### Data set of minimum direct gap and effective electron mass for crystals of space group Cmmm that contain oxygen

This data set lists the minimum direct gap and effective electron mass of 6 crystals of space group Cmmm that contain oxygen, all calculated with LAK in VASP. The geometries were not relaxed with the method used for the values here, but with PBE.

```
crystal     minimum direct gap (eV)  electron mass (mₑ)
VAlO4                         0.568               1.001
ScNbO4                        2.700               0.890
Sn3PbO8                       0.725               0.171
La2ScAl3O9                    2.892               0.978
La2Al3BiO9                    4.117               0.718
Ba2SrTi3O9                    2.516               0.671
```

Knowing the effective electron mass of a crystal in this set does not tell you much about its minimum direct gap.